Table of Young's modulus, Poisson's ratio and net spin moment per atom for crystals of three elements

Below, 9 crystals of three elements are listed together with their Young's modulus, Poisson's ratio and net spin moment per atom. All values were obtained from calculations with PBEsol in the unnamed plane-wave code.

```
crystal,structure,Young's modulus (GPa),Poisson's ratio,net moment per atom (μB)
MnFe2Si,Heusler,206.6,0.370,0.8
Fe2RuSn,F-43m,185.4,0.345,1.3
HfCrN2,P-6m2,185.3,0.380,0.4
Hf3VCo4,Im-3m,180.9,0.327,0.6
V2Zn3Al3,C222,166.5,0.268,0.0
CoCu2Ag,P-6m2,144.8,0.349,0.4
MnGaNi2,Heusler,123.8,0.387,1.0
CsCrS2,R-3m,90.0,0.248,0.8
Nb2Mn2O7,C2/m,45.5,0.428,0.9
```

No clear relation between the Poisson's ratio and the Young's modulus is apparent in this table. With 206.6 GPa, the Young's modulus of MnFe2Si is the highest in the table. That of Nb2Mn2O7, 45.5 GPa, is the lowest.